The table below lists the maximum zone-centre phonon frequency without LO shift and effective electron mass of 14 crystals of space group P-3m1, all calculated with PBE in the unnamed plane-wave code.

| crystal | max. phonon at Γ, no LO shift (cm⁻¹) | electron mass (mₑ) |
|---|---|---|
| Ag3IBr2 | 115 | 0.18 |
| Cs2LiPb3I9 | 120 | 0.19 |
| Mg2SnSe3 | 287 | 0.26 |
| YGa2N3 | 598 | 0.29 |
| LaGa2BiO6 | 691 | 0.54 |
| BaSr2MgSn2O8 | 738 | 0.36 |
| BaSr2Hf3O9 | 797 | 0.49 |
| Sr3ZrSn2O9 | 801 | 0.33 |
| LuYAl2O6 | 818 | 0.38 |
| Sr3Nb2CdO9 | 831 | 0.89 |
| LaAl2BiO6 | 840 | 0.47 |
| LaLuAl2O6 | 848 | 0.39 |
| ZrGe3Sn2O9 | 863 | 0.49 |
| V2Ag4O7 | 867 | 0.57 |

There is a general tendency for the maximum zone-centre phonon frequency without LO shift to be higher in crystals whose effective electron mass is larger, even if not every pair follows it. LaGa2BiO6 and LuYAl2O6 go against this tendency. LaGa2BiO6 has the larger effective electron mass (0.54 mₑ against 0.38 mₑ), yet its maximum zone-centre phonon frequency without LO shift is lower: 691 cm⁻¹ against 818 cm⁻¹.